# Calculated net spin moment per atom and density of states near the Fermi level for films that contain cobalt

Entries: 9 films that contain cobalt. Columns: net spin moment per atom and density of states near the Fermi level, as calculated with PBEsol in GPAW 26.7.0.

```
crystal            crystal structure                     film  net moment per atom (μB)  DOS within 0.2 eV of the Fermi level (states/eV per atom)
FeCoSnO3(001)                      –  13 Å, Sn at the surface                     1.166                                                       0.43
CoNiSi2(110)                    Pmm2                    8.6 Å                     0.000                                                       0.55
CoSi(110)                  CsCl type                    5.8 Å                     0.021                                                       0.61
Mn2Co2SiGe(11-20)              P-6m2                    7.9 Å                     1.032                                                       0.88
FeCo2Pd2(001)                   C2/m                   10.4 Å                     1.434                                                       0.95
FeCo(010)                       Cmmm                   12.0 Å                     2.204                                                       0.95
MnFe2Co(110)                    P4mm                    3.9 Å                     2.629                                                       1.25
CoAgIr(100)                     Imm2                    6.7 Å                     0.885                                                       1.29
Ga3Co2Ir(110)                 P4/mmm                    4.1 Å                     0.283                                                       1.40
```

This table shows no consistent relation between the net spin moment per atom and the density of states near the Fermi level. Crystals that contain silicon, 3 in all, show a mean density of states near the Fermi level of 0.68 states/eV per atom. For the others the mean is 1.04 states/eV per atom. Ga3Co2Ir(110) has the highest density of states near the Fermi level (1.40 states/eV per atom), FeCoSnO3(001) the lowest (0.43 states/eV per atom).